### Energy above the bulk and minimum direct gap of single layers that contain selenium

The energy above the bulk and minimum direct gap of 10 single layers that contain selenium in this table come from r2SCAN+D3(BJ)-ATM calculations in the unnamed plane-wave code.

```
crystal       energy above the bulk (J/m²)  minimum direct gap (eV)
Ga2TeSe                              0.213                    1.745
InSe                                 0.213                    2.093
Sn2SeS3                              0.225                    1.538
Sn4Se5S3                             0.238                    1.228
Sn4Se7S                              0.242                    1.220
Bi2Sb2Te3Se3                         0.255                    1.374
ZrHf2Se6                             0.272                    1.651
W2SeS3                               0.322                    1.885
WMoSe4                               0.323                    1.592
PtTeSe                               0.406                    1.526
```

Sorting by the energy above the bulk leaves the minimum direct gap without a clear pattern.